## Crystals of three elements compared by exciton binding energy and energy of the first bright exciton

For 9 crystals of three elements, exciton binding energy and energy of the first bright exciton were calculated with G0W0+BSE in VASP and are tabulated below. All crystal structures had been relaxed with PBEsol prior to these calculations. The mean atomic mass is not a calculated result but follows from the formula.

| crystal | binding energy of the lowest direct exciton (eV) | mean atomic mass (u) | first bright exciton (eV) |
|---|---|---|---|
| LiAlO2 (R-3m) | 0.672 | 16.5 | 8.6 |
| ScNbF8 (Amm2) | 1.964 | 29.0 | 7.3 |
| SiC2N4 (Pn-3m) | 2.104 | 15.4 | 5.0 |
| KHS (Pmc2_1) | 1.453 | 24.1 | 4.6 |
| ZrW2O8 (C2/m) | 0.784 | 53.4 | 4.3 |
| NbTlF8 (Amm2) | 1.123 | 44.9 | 4.2 |
| ZrMo2O8 (C2/m) | 0.863 | 37.4 | 3.9 |
| TaCu3S4 (P-43m) | 0.491 | 62.5 | 3.2 |
| NbCu3S4 (P-43m) | 0.454 | 51.5 | 3.0 |

Among these crystals, LiAlO2 shows the highest energy of the first bright exciton and NbCu3S4 the lowest, with 8.6 eV and 3.0 eV. Where the mean atomic mass is higher, the energy of the first bright exciton is usually lower. ZrW2O8 and ZrMo2O8 run against this trend. The mean atomic mass of ZrW2O8 is higher (53.4 u against 37.4 u), but its energy of the first bright exciton is higher (4.3 eV against 3.9 eV). The 3 crystals that contain sulfur have a mean energy of the first bright exciton of 3.6 eV, against 5.5 eV for the rest.